### Crystals of space group R-3m: band gap and elastic constant C13

Below you'll find the band gap and elastic constant C13 of 9 crystals of space group R-3m. Everything was calculated in VASP at the PBEsol level.

| crystal | band gap (eV) | C13 (GPa) |
|---|---|---|
| Ge2SeS | 0.000 | 46 |
| NiRuSi4 | 0.000 | 137 |
| Sc2AsO | 0.000 | 90 |
| Si3Ge | 0.310 | 41 |
| AgBiSe2 | 0.889 | 57 |
| LiAu3O2 | 0.934 | 83 |
| Na3LiO2 | 1.037 | 28 |
| CsScCl4 | 2.774 | 21 |
| RbYF4 | 7.050 | 31 |

NiRuSi4 has the highest elastic constant C13 here, 137 GPa. At the other end is CsScCl4, with 21 GPa. Crystals with a higher elastic constant C13 mostly have a smaller band gap. It doesn't hold for LiAu3O2 compared with Ge2SeS. Its elastic constant C13 is higher (83 GPa against 46 GPa), yet its band gap, at 0.934 eV, is larger than that of Ge2SeS, at 0.000 eV.